For 13 crystals that contain silver, the table lists band gaps. These are calculated values, obtained with PBE0 in VASP. The crystal structures themselves come from an earlier relaxation with PBE. The mean atomic masses come straight from the chemical formulae rather than from the calculations.

| crystal | structure | mean atomic mass (u) | band gap (eV) |
|---|---|---|---|
| CuAg3Br2Cl2 | R-3m | 77.2 | 2.4 |
| Ag2GeS3 | Cmc2_1 | 64.1 | 2.2 |
| Rb3K3Ag2O2 | P4mm | 62.1 | 1.7 |
| Rb3K3Ag2O2 | P-4m2 | 62.1 | 1.8 |
| AlAgSeS | I2_12_12_1 | 61.5 | 3.3 |
| Ag2SnCl6 | P4/mnc | 60.8 | 3.3 |
| CuAgCl2 | P3m1 | 60.6 | 2.8 |
| CrAgS2 | R3m | 56.0 | 2.4 |
| ScAgS2 | R3m | 54.2 | 3.0 |
| MgAg2SiS4 | Pmn2_1 | 49.5 | 3.5 |
| NbVAg2O6 | R3 | 45.6 | 3.6 |
| Al5AgS8 | F-43m | 35.7 | 3.0 |
| K3Cr2AgO8 | P-3m1 | 32.7 | 4.3 |

On the whole, crystals with a higher mean atomic mass have a smaller band gap, though not without exceptions. Take AlAgSeS and CrAgS2, which do not fit: the mean atomic mass of AlAgSeS is higher (61.5 u, against 56.0 u for CrAgS2), whilst its band gap is larger (3.3 eV, against 2.4 eV). There's a further case with CuAg3Br2Cl2 and Rb3K3Ag2O2 (P4mm). Of the two, CuAg3Br2Cl2 has the higher mean atomic mass, 77.2 u compared with 62.1 u, but its band gap of 2.4 eV is larger than the 1.7 eV of Rb3K3Ag2O2 (P4mm). Compare Rb3K3Ag2O2 (P-4m2) and AlAgSeS: nearly equal in mean atomic mass (62.1 u, 61.5 u), yet clearly apart in band gap (1.8 eV, 3.3 eV).